**Formation energy and volume per atom for a set of crystals of space group P3m1**

This table holds calculated formation energy and volume per atom for 13 crystals of space group P3m1. The method is MACE-MPA-0, the program MACE 0.3.16.

```
crystal      formation energy (eV/atom)  volume per atom (Å³)
ZrHfTiPb3O9                       -2.59                14.262
Y2AlGaN4                          -1.06                14.755
InCuO2                            -1.00                14.501
Al2GaBN4                          -0.89                 9.722
Zn8SeS7                           -0.80                20.665
AlGa7P8                           -0.45                20.978
Al8Sb3P2N3                        -0.38                18.715
CdSiN2                            -0.20                12.603
Co2NiMo2Si4                       -0.18                13.886
Co2PtRh                            0.04                13.297
CuAgPtIr                           0.15                15.049
GeSnC                              0.60                18.425
HgGeN2                             0.60                14.268
```

Here the volume per atom says little about the formation energy. The volume per atom hardly differs between ZrHfTiPb3O9 (14.262 Å³) and HgGeN2 (14.268 Å³), while the formation energy does (-2.59 eV/atom against 0.60 eV/atom).